### Elastic constant C33 and elastic constant C11 across crystals of four elements, computed values

This report covers 18 crystals of four elements. Their elastic constant C33 and elastic constant C11 were obtained from SevenNet-l3i5 calculations carried out with SevenNet 0.13.0. We list the mean atomic mass as well, but it is fixed by the formula and not computed in these runs.

\begin{tabular}{lrrrr}
\hline
crystal & structure & mean atomic mass (u) & C33 (GPa) & C11 (GPa) \\
\hline
Ga2CdSiO6 & P-6m2 & 38 & 20.6 & 108 \\
Ga2CuAuSe4 & I-4 & 89 & 70.6 & 73 \\
CaMg2HgSe4 & R3m & 76 & 96.1 & 79 \\
SrGa2Ge2O8 & P-3 & 38 & 113.0 & 136 \\
SrZrNi4Si4 & P4mm & 53 & 119.6 & 168 \\
CaZnCd2O4 & P3m1 & 49 & 130.5 & 122 \\
VFeCu2Sb2 & P4mm & 80 & 195.2 & 117 \\
Ti2Al5Ni2Rh5 & P4mm & 62 & 228.7 & 203 \\
ZnCu2PbO4 & P-3m1 & 58 & 237.2 & 73 \\
Zr3Co3Si2Ge & P-6 & 64 & 242.4 & 220 \\
Sr2YNbO6 & P4/mmm & 45 & 279.1 & 283 \\
AlGaIn2N4 & P3m1 & 48 & 279.5 & 238 \\
Sr2TiGeO6 & P-3m1 & 39 & 290.5 & 135 \\
Mg8ZnCdO10 & R-3m & 27 & 291.9 & 269 \\
Al2CuHgO4 & P-6m2 & 48 & 300.0 & 271 \\
SrNb2PbO6 & P4/mmm & 58 & 304.1 & 319 \\
TiTa2NbCo8 & P3m1 & 81 & 333.3 & 313 \\
ScInCu2O4 & P-3m1 & 44 & 353.6 & 163 \\
\hline
\end{tabular}

Sr2TiGeO6 and Mg8ZnCdO10 have almost the same elastic constant C33, 290.5 GPa and 291.9 GPa, but their elastic constant C11 differs clearly, 135 GPa against 269 GPa. Crystals with a higher elastic constant C33 tend to have a higher elastic constant C11 as well, though this is not a strict rule. Compare ScInCu2O4 with Sr2YNbO6. Although ScInCu2O4 has a higher elastic constant C33 (353.6 GPa versus 279.1 GPa), its elastic constant C11 is lower (163 GPa versus 283 GPa). A further exception is ZnCu2PbO4 compared with SrGa2Ge2O8: ZnCu2PbO4 has the higher elastic constant C33 (237.2 GPa against 113.0 GPa), yet its elastic constant C11 is lower (73 GPa against 136 GPa). For the 3 crystals that contain niobium, the elastic constant C11 averages 305 GPa, compared with 158 GPa for all the others.